# Computed distance to the site's neighbours and change in volume per atom of point defects in crystals that contain oxygen

Each row holds one of 8 point defects in crystals that contain oxygen. The columns give the distance to the site's neighbours and change in volume per atom, calculated with MACE-MPA-0 in MACE 0.3.16.

| crystal | crystal structure | defect | mean distance to neighbours (Å) | change in volume (%) |
|---|---|---|---|---|
| KAs4ClO6 | P6/mmm | Si-doped, cell of 36 atoms | 1.58 | 3.52 |
| ScNbSi2O8 | I-4m2 | Ga-doped, cell of 36 atoms | 1.82 | 1.97 |
| SiO2 | rutile | 25% H | 1.85 | 5.76 |
| NiAgO2 | R-3m | 25% Ge | 1.94 | 2.46 |
| HfTiO4 | Pmma | 12.5% N | 2.06 | −0.17 |
| In2CdO4 | spinel | 6.25% Mg | 2.16 | −0.77 |
| Ru2O3 | C2/c | 4.17% F | 2.28 | 0.76 |
| HfO2 | rutile | 12.5% F | 2.28 | 1.83 |

A larger change in volume per atom tends to go with a smaller distance to the site's neighbours. The rule does not hold for every pair. Against the trend, the distance to the site's neighbours of HfO2 with 12.5% F is larger than that of HfTiO4 with 12.5% N, at 2.28 Å against 2.06 Å. This holds although the change in volume per atom of HfO2 with 12.5% F is larger, at 1.83 % against −0.17 %.